Table of lattice parameter c and mean nearest-neighbour distance for crystals of space group P-6 that contain tin

Listed here are 11 crystals of space group P-6 that contain tin with their lattice parameter c and mean nearest-neighbour distance, all calculated with PBE using VASP 6.6.1.

| crystal | c (Å) | mean nearest-neighbour distance (Å) |
|---|---|---|
| GaNi6SnP | 3.228 | 2.334 |
| Ge3Sn3N8 | 3.278 | 1.914 |
| Ge3Sn3P2N6 | 3.302 | 1.992 |
| Ni6SiGeSn | 3.362 | 2.343 |
| Pd6SiGeSn | 3.546 | 2.539 |
| Co6SiGeSn | 3.562 | 2.322 |
| Pt6SiGeSn | 3.670 | 2.532 |
| Ge3Sn3P6N2 | 3.830 | 2.156 |
| Ge3Sn3P8 | 3.833 | 2.395 |
| CaHgSnSe3 | 4.423 | 2.784 |
| CdW6SnSe6 | 4.565 | 2.731 |

Of the crystals listed, CdW6SnSe6 has the largest lattice parameter c (4.565 Å) and GaNi6SnP the smallest lattice parameter c (3.228 Å). Where the mean nearest-neighbour distance is larger, the lattice parameter c is generally larger too. Compare Ni6SiGeSn with Ge3Sn3P6N2: the mean nearest-neighbour distance is 2.343 Å for Ni6SiGeSn and 2.156 Å for Ge3Sn3P6N2, so larger for Ni6SiGeSn, whereas the lattice parameter c of Ni6SiGeSn, 3.362 Å, is smaller than that of Ge3Sn3P6N2, 3.830 Å. In the series Ni6SiGeSn 3.362 Å, Pd6SiGeSn 3.546 Å, Pt6SiGeSn 3.670 Å, the lattice parameter c rises at each step down the group. The mean lattice parameter c is 3.548 Å for the 8 crystals that contain germanium and 4.072 Å for the remainder.